Lattice parameter a and elastic constant C12 in crystals with the cubic Laves structure

We use VASP to calculate, with r2SCAN, the lattice parameter a and elastic constant C12 of 11 crystals with the cubic Laves structure. The table collects the results. The formula gives the mean atomic mass directly, independent of the calculations.

```
crystal  mean atomic mass (u)   a (Å)  C12 (GPa)
CaPd2                   84.31  7.6801       85.0
SrPd2                  100.15  7.8683       73.9
TaV2                    94.28  7.1075      176.5
CaNi2                   52.49  7.1224       77.8
V2W                     95.24  6.9683      177.7
CaAl2                   31.35  7.9864       29.6
NbW2                   153.53  7.4843      216.2
ZrCo2                   69.70  6.8390      150.5
ZrMo2                   94.37  7.5999      162.9
BaAl2                   63.76  8.4986       22.7
LaAl2                   64.29  8.1249       31.3
```

On the whole, the crystals with the higher elastic constant C12 have the smaller lattice parameter a. Compare NbW2 and ZrCo2. The elastic constant C12 of NbW2 is higher, 216.2 GPa against 150.5 GPa, but its lattice parameter a is larger: 7.4843 Å against 6.8390 Å.

Of all entries, NbW2 shows the highest elastic constant C12 (216.2 GPa), while BaAl2 shows the lowest elastic constant C12 (22.7 GPa). On average, the elastic constant C12 is 27.9 GPa for the 3 crystals that contain aluminium and 140.1 GPa for the others.